### Calculated defect formation energy and maximum shift of a host atom of point defects in crystals that contain hafnium

All values in the table were calculated with PBE in GPAW and give the defect formation energy and maximum shift of a host atom of 12 point defects in crystals that contain hafnium.

| crystal | crystal structure | defect | defect formation energy (eV) | max. shift of a host atom (Å) |
|---|---|---|---|---|
| HfSnTe4 | I-4 | Hf vacancy, −1.2% biaxial strain in the (001) plane, cell of 29 atoms | 2.091 | 1.05 |
| HfMnBe24 | C2/m | Hf-on-Be antisite (site 6 of 10), cell of 26 atoms | 0.630 | 0.96 |
| Hf5Ga3 | P6_3/mcm | Hf vacancy (15-fold site), cell of 31 atoms | 2.727 | 0.33 |
| HfO2 | – | Hf vacancy, sheet, cell of 35 atoms | 16.067 | 0.21 |
| HfTiO4 | P2_1/m | O vacancy (next to 2 Hf and 1 Ti), cell of 23 atoms | 5.311 | 0.14 |
| HfTiSn2S8 | C2/m | Hf-on-Sn antisite, cell of 24 atoms | -3.712 | 0.13 |
| HfTiGa4 | I-4m2 | Ga-on-Ti antisite, cell of 24 atoms | 1.873 | 0.12 |
| ZrHfO4 | P-4m2 | O vacancy (next to 2 Zr), cell of 23 atoms | 5.860 | 0.09 |
| HfTaNbC3 | P3m1 | Nb vacancy, cell of 23 atoms | 5.696 | 0.07 |
| Hf2Ti3NbC6 | C2/m | Ti vacancy (site 2 of 2), cell of 23 atoms | 8.473 | 0.07 |
| HfTaC2 | R-3m | Ta-on-Hf antisite, cell of 32 atoms | 0.644 | 0.04 |
| ZrHfMo4 | F-43m | Mo-on-Hf antisite, cell of 24 atoms | 1.674 | 0.02 |

No clear relation between maximum shift of a host atom and defect formation energy appears in these data.

The defects considered are neutral, and the pure elements serve as the reservoirs for exchanged atoms.